## Table of minimum direct gap, ionisation energy and electron affinity for films with (110) faces

The table below lists the minimum direct gap, ionisation energy and electron affinity of 12 films with (110) faces. All values were calculated with PW91 in GPAW 26.7.0. Before these calculations, the structures had been relaxed with another method, PBEsol.

| crystal | crystal structure | film | minimum direct gap (eV) | ionisation energy (eV) | electron affinity (eV) |
|---|---|---|---|---|---|
| Be3Te2O(110) | – | 12 Å, O at the surface | 0.68 | 4.58 | 3.9 |
| Ga2InN3(110) | Cmc2_1 | 9.9 Å | 1.12 | 5.56 | 4.5 |
| InP(110) | – | 8 Å, P at the surface | 1.29 | 5.26 | 4.0 |
| ScAlGaN3(110) | I4mm | 8.6 Å | 1.57 | 4.22 | 2.7 |
| CdS(110) | zinc blende | 8.3 Å | 1.69 | 6.03 | 4.3 |
| BaTe(110) | – | 10 Å, Ba at the surface | 1.76 | 4.06 | 2.5 |
| BaSrTe2(110) | – | 10 Å, Sr at the surface | 1.85 | 4.37 | 2.7 |
| BaSrO2(110) | P4/mmm | 10.7 Å | 1.90 | 3.06 | 1.2 |
| Be3Te2Se(110) | – | 12 Å, Se at the surface | 2.12 | 5.25 | 3.6 |
| BN(110) | zinc blende | 6.4 Å | 2.62 | 6.59 | 4.3 |
| HfTiO4(110) | I4_1md | 9.4 Å | 2.87 | 7.67 | 4.8 |
| BiVO4(110) | I4_1/amd | 5.2 Å | 3.14 | 7.65 | 4.5 |

The highest ionisation energy in the table belongs to HfTiO4(110) (7.67 eV). The lowest ionisation energy belongs to BaSrO2(110) (3.06 eV). As a rule, crystals with a larger electron affinity also have a higher ionisation energy, though the tendency is not strict. One exception is Ga2InN3(110). Its electron affinity is larger than that of BN(110) (4.5 eV against 4.3 eV), yet its ionisation energy is lower (5.56 eV against 6.59 eV). A mean ionisation energy of 3.83 eV is found for the 3 crystals that contain barium, against 5.87 eV for all other crystals in the table.